Ionisation energy and band gap across films that contain tin

Here you will find 9 films that contain tin, each with its ionisation energy and band gap as calculated in VASP 6.6.1 at the revTPSS level. The structures used here come from an earlier relaxation with PBE.

| crystal | crystal structure | film | ionisation energy (eV) | band gap (eV) |
|---|---|---|---|---|
| SnS(010) | Pnma | 10.1 Å | 5.1 | 0.95 |
| MgSnP2(110) | I-42d | 4.2 Å | 5.7 | 1.66 |
| MgSnN2(11-20) | P3m1 | 8.6 Å | 5.0 | 0.27 |
| SnPbTeS(11-20) | R3m | 8.8 Å | 4.6 | 1.02 |
| GeSnO4(100) | Cmmm | 13.1 Å | 8.0 | 0.79 |
| CdMoSnO6(11-20) | P312 | 8.0 Å | 7.3 | 1.73 |
| Si5Sn(11-20) | P3m1 | 8.0 Å, H-capped | 4.8 | 1.19 |
| Li2SnN2(10-11) | P-3m1 | 7.6 Å | 3.8 | 1.20 |
| Si3Sn(10-10) | P-3m1 | 14.0 Å, H-capped | 4.2 | 0.19 |

The ionisation energy ranges from 3.8 eV for Li2SnN2(10-11) up to 8.0 eV for GeSnO4(100). The band gap does not follow the ionisation energy in any clear way here. With an ionisation energy of 5.1 eV, SnS(010) is very close to MgSnN2(11-20) at 5.0 eV. In band gap, however, the two are well apart, at 0.95 eV and 0.27 eV.